The table lists the shortest interatomic distance, volume per atom and density of 12 crystals with the diamond structure, all calculated with PBEsol in the unnamed plane-wave code.

```
crystal  shortest distance (Å)  volume per atom (Å³)  density (g/cm³)
Fe                       2.081                  13.9             6.69
Be                       2.111                  14.5             1.03
Cr                       2.169                  15.7             5.50
Ni                       2.170                  15.7             6.21
Cu                       2.265                  17.9             5.90
Ti                       2.390                  21.2             3.78
Ge                       2.458                  22.9             5.28
Pd                       2.462                  23.0             7.69
W                        2.492                  23.8            12.81
Sn                       2.832                  35.0             5.64
La                       2.842                  35.3             6.53
Bi                       3.102                  46.0             7.55
```

The largest volume per atom in the table, 46.0 Å³, was found for Bi. The smallest, 13.9 Å³, was found for Fe. The volume per atom tended to follow the shortest interatomic distance. Crystals whose shortest interatomic distance was larger generally showed a larger volume per atom.